**A computational survey of ionisation energy and minimum direct gap in films that contain tellurium**

Here I report calculated ionisation energy and minimum direct gap for 16 films that contain tellurium. All values come from HSE06@PBE calculations carried out in GPAW. The structures used here had been relaxed beforehand with r2SCAN, a different method.

| crystal | crystal structure | film | ionisation energy (eV) | minimum direct gap (eV) |
|---|---|---|---|---|
| TlAgTe(010) | Pnma | 4.8 Å | 4.3 | 1.136 |
| Zn4TeSe2S(100) | I-42m | 8.5 Å | 5.0 | 1.331 |
| Ge2SnTe2Se(11-20) | P3m1 | 6.3 Å | 5.2 | 1.344 |
| Ag4TeSe(010) | Pc | 8.7 Å | 5.4 | 1.121 |
| Pb4TeSeS2(100) | C2/m | 21.1 Å | 5.4 | 1.147 |
| MgTe2(110) | Pa-3 | 5.0 Å | 5.5 | 1.895 |
| ZnCdHgTe3(010) | Imm2 | 4.5 Å | 5.6 | 2.296 |
| MgHgTe2(11-20) | R3m | 6.9 Å | 5.7 | 1.980 |
| ZnCd2Te3(100) | Imm2 | 8.9 Å | 5.7 | 2.233 |
| YTeCl(11-20) | P6_3mc | 8.5 Å | 5.8 | 2.937 |
| Zn3Te2Se(11-20) | P3m1 | 6.4 Å | 5.9 | 2.641 |
| BaTeS2(100) | P-42_1m | 7.2 Å | 6.0 | 2.394 |
| BaTeO3(001) | P2_1/m | 13.5 Å | 6.1 | 3.929 |
| MgZnTe2(11-20) | P3m1 | 6.6 Å | 6.1 | 3.126 |
| MgTe(10-10) | wurtzite | 15.8 Å | 6.3 | 3.221 |
| Mg2Zn4Te3S3(010) | Cm | 6.2 Å | 6.4 | 3.391 |

At the upper end of the ionisation energy values lies Mg2Zn4Te3S3(010) with 6.4 eV. At the lower end lies TlAgTe(010) with 4.3 eV. As a rule, though not without exceptions, the crystals with a larger minimum direct gap are also those whose ionisation energy is higher.

An exception: Zn4TeSe2S(100) has a larger minimum direct gap than Ag4TeSe(010) (1.331 eV against 1.121 eV), yet its ionisation energy of 5.0 eV is lower than the 5.4 eV of Ag4TeSe(010). I find a mean ionisation energy of 6.0 eV for the 5 crystals that contain magnesium, and of 5.5 eV for all others.